Calculated ionisation energy, band gap and electron affinity of films with (110) faces

For 7 films with (110) faces, the table shows the ionisation energy, band gap and electron affinity. These were obtained from WC calculations in SIESTA. These calculations start from structures relaxed with PBEsol.

```
crystal	crystal structure	film	ionisation energy (eV)	band gap (eV)	electron affinity (eV)
HgSe(110)	zinc blende	8.8 Å	5.372	0.8	4.59
SiC(110)	zinc blende	6.2 Å, H-capped	5.182	2.4	2.77
InAs(110)	zinc blende	4.3 Å	5.093	1.6	3.47
In2PN(110)	Pmc2_1	13.3 Å	5.081	0.5	4.54
MgSiAs2(110)	I-42d	6.3 Å	4.987	0.4	4.60
LaTaN2O(110)	Fmmm	8.4 Å	4.553	1.1	3.47
SiGe(110)	zinc blende	7.9 Å, H-capped	4.545	1.2	3.31
```

The table shows an inverse link. A larger band gap mostly comes with a smaller electron affinity. HgSe(110) and In2PN(110) go against this tendency. The band gap of HgSe(110) is larger, 0.8 eV against 0.5 eV. Yet its electron affinity is larger, 4.59 eV against 4.54 eV. The electron affinity of MgSiAs2(110) is 4.60 eV, the largest in the table. The electron affinity of SiC(110) is 2.77 eV, the smallest.